For 8 crystals of space group R3m, the elastic constant C33 and mean nearest-neighbour distance were calculated with PET-MAD-S 1.6 using UPET, and the results are collected in the table. It should be kept in mind that calculations of this kind do not establish that every crystal here can be made. Some are known only on paper.

```
crystal,C33 (GPa),mean nearest-neighbour distance (Å)
LiBiTe2,19,2.8357
In5Sb4As,86,2.7694
ZnRuP2,115,2.2618
ZnSiAsP,148,2.3238
LuAuPF,230,2.3634
HfNb4C2N3,376,2.2125
HfWMoC2,424,2.1558
Ti4TaC2N3,432,2.1383
```

Across the table, the mean nearest-neighbour distance was generally smaller for crystals whose elastic constant C33 was higher. Against this tendency, LuAuPF had a higher elastic constant C33 than ZnRuP2 (230 GPa against 115 GPa) but a mean nearest-neighbour distance that was larger (2.3634 Å against 2.2618 Å). Ti4TaC2N3 gave the highest elastic constant C33 of all the crystals listed (432 GPa), and LiBiTe2 gave the lowest elastic constant C33 (19 GPa).